Crystals of space group F-43m that contain sulfur: formation energy, volume per atom and net spin moment per atom

The table lists the formation energy, volume per atom and net spin moment per atom of 16 crystals of space group F-43m that contain sulfur, all calculated with PBEsol in VASP.

| crystal | formation energy (eV/atom) | volume per atom (Å³) | net moment per atom (μB) |
|---|---|---|---|
| Fe3S4 | -0.50 | 14.14 | 0.4 |
| Mn4FeCuS8 | -0.61 | 15.20 | 0.5 |
| Cr4AlS8 | -0.83 | 15.44 | 0.1 |
| Cr4FeNiS8 | -0.62 | 15.77 | 0.9 |
| V4FeS8 | -0.88 | 16.26 | 0.4 |
| Cr4FeCuS8 | -0.66 | 16.28 | 0.5 |
| FeCuRh4S8 | -0.52 | 16.34 | 0.3 |
| ZnCr4FeS8 | -0.65 | 17.07 | 1.1 |
| FeMo4S8 | -0.75 | 17.08 | 0.2 |
| MnCr4FeS8 | -0.60 | 17.20 | 1.4 |
| NaLiMn4S8 | -0.70 | 17.33 | 0.7 |
| AlMo4S8 | -0.93 | 17.35 | 0.0 |
| Ti4FeS8 | -1.24 | 18.09 | 0.2 |
| Al4FeHgS8 | -0.86 | 18.44 | 0.3 |
| Ta4FeS8 | -0.95 | 18.46 | 0.3 |
| Nb4FeS8 | -0.99 | 18.51 | 0.3 |

The largest volume per atom in the table belongs to Nb4FeS8 (18.51 Å³), the smallest to Fe3S4 (14.14 Å³). Where the volume per atom is larger, the formation energy is usually lower. An exception is MnCr4FeS8 against Cr4AlS8: MnCr4FeS8 has the larger volume per atom of the two (17.20 Å³ against 15.44 Å³), yet its formation energy of -0.60 eV/atom is higher than that of Cr4AlS8 (-0.83 eV/atom). Down one group of the periodic table, the series V4FeS8 16.26 Å³, Nb4FeS8 18.51 Å³, Ta4FeS8 18.46 Å³ shows a volume per atom that goes up at some steps and down at others.